Effective hole mass and lattice parameter a calculated for crystals of space group P-6m2

The table contains 13 crystals of space group P-6m2 together with their effective hole mass and lattice parameter a, which were calculated with rVV10 in the unnamed code.

```
crystal    hole mass (mₑ)  a (Å)
GaBPN               0.258  3.225
Al2GaB3N6           0.535  2.906
ScPbPI2             0.659  4.329
W3MoS8              0.726  3.214
LuPbAsI2            0.786  4.577
ScPbPBr2            0.935  4.283
WMo3Se8             1.037  3.355
ZnPbS2              1.168  3.930
ScPbPCl2            1.311  4.254
ZnSnS2              1.315  3.877
Al2PN               1.409  3.657
BePbS2              1.488  3.618
Ga2BrN              1.492  3.338
```

I looked for a link between lattice parameter a and effective hole mass but found none that was clear in these data. The effective hole mass decreased steadily along the series ScPbPCl2 1.311 mₑ, ScPbPBr2 0.935 mₑ, ScPbPI2 0.659 mₑ, in which one element moved down its group.